For 10 crystals of three elements, the density of states near the Fermi level, volume per atom and density listed here were obtained from calculations with PBEsol, carried out in VASP 6.6.1.

```
crystal            DOS within 0.2 eV of the Fermi level (states/eV per atom)  volume per atom (Å³)  density (g/cm³)
Mg2CuO3 (Immm)                                                         0.114                 9.966             4.45
MnFe3Co2 (P-3m1)                                                       1.007                10.925             8.62
Cu6PtIr3 (P-6m2)                                                       0.939                12.889            14.85
Nb2SnC (P6_3/mmc)                                                      0.437                15.531             8.46
CuSnO2 (P4/nmm)                                                        0.340                15.832             5.62
Zn3Pt3Sb2 (Pmm2)                                                       0.393                16.938            12.56
Au4IN (I-4m2)                                                          0.179                19.118            13.45
La2Hg3Pt3 (Amm2)                                                       0.527                22.120            13.75
BiSbTe4 (P-6m2)                                                        0.715                31.057             7.50
Cs2MoBr6 (Fm-3m)                                                       0.654                33.109             4.69
```

The values of volume per atom lie between 9.966 Å³, found for Mg2CuO3, and 33.109 Å³, found for Cs2MoBr6. The volume per atom and the density of states near the Fermi level do not appear to be related in any systematic way here.